**Crystals that contain sulfur: density and Poisson's ratio**

Below are calculated density and Poisson's ratio for 8 crystals that contain sulfur. The values come from SevenNet-0 calculations run in SevenNet.

```
crystal            density (g/cm³)  Poisson's ratio
Pb4SeS3 (Pmmm)               7.483            0.315
PtSnSeS3 (Ima2)              5.645            0.280
GaCdCuS3 (Cc)                4.444            0.343
Ag2CS3 (Cmc2_1)              4.334            0.357
MnCdS2 (I-42d)               4.012            0.368
ScAlGaInS6 (R3)              3.723            0.352
Li2Ga2SO3 (Pc)               3.668            0.279
Mg2GaAgS4 (I-42m)            3.242            0.348
```

Sorting by density leaves the Poisson's ratio without a recognizable pattern.